For each of 16 crystals that contain oxygen, Young's modulus, transverse speed of sound, longitudinal speed of sound and formation energy are given. These were obtained with MACE-MPA-0, run in MACE 0.3.16.

```
crystal             structure  Young's modulus (GPa)  transverse speed of sound (km/s)  longitudinal speed of sound (km/s)  formation energy (eV/atom)
KHf2TiO6                 C2/m                     91                               2.4                                 4.8                       −3.12
CaZrAl2O6              P4/mmm                    314                               5.2                                 8.8                       −3.03
Ba3Zr2PbO9              P-3m1                    183                               3.3                                 5.9                       −2.87
MgZrAl2O6              P4/mmm                    304                               5.2                                 8.9                       −2.78
Mg4SiPbO8               F-43m                    184                               3.8                                 7.0                       −2.44
AlGa3O6                    R3                    260                               4.2                                 7.8                       −2.28
LiTaTeO6                 Imma                    177                               3.8                                 6.4                       −2.00
SnSiO3       cubic perovskite                    170                               3.2                                 6.6                       −1.82
Mg2BiSb3O12              Cmm2                    204                               3.6                                 6.4                       −1.80
Ca3SnO                  Pm-3m                    107                               3.5                                 5.7                       −1.69
MgZn3Cd2O6                 C2                     85                               2.4                                 5.2                       −1.61
Sc3GaO                  Pm-3m                    160                               3.8                                 6.6                       −1.58
BaZn3Pb2O6                 C2                     62                               1.8                                 4.0                       −1.56
Ca3GaO                  Pm-3m                     78                               3.2                                 5.5                       −1.44
SnC3O8                     C2                    131                               3.7                                 6.2                       −1.15
Hg2GePbO6                 R-3                    152                               2.4                                 4.7                       −0.92
```

At 8.9 km/s, the longitudinal speed of sound of MgZrAl2O6 is the highest in the table. The lowest is that of BaZn3Pb2O6, at 4.0 km/s. A tendency is seen: as the longitudinal speed of sound rises, the transverse speed of sound mostly rises with it. The trend is not followed by SnSiO3 and SnC3O8. The longitudinal speed of sound of SnSiO3 is higher (6.6 km/s, against 6.2 km/s for SnC3O8), while the transverse speed of sound of SnSiO3, at 3.2 km/s, is lower than the 3.7 km/s of SnC3O8. A mean longitudinal speed of sound of 8.5 km/s is found for the 3 crystals that contain aluminium, against 5.8 km/s for the rest.

Whether each of these crystals can be made is not shown by such calculations, and some are known only on paper.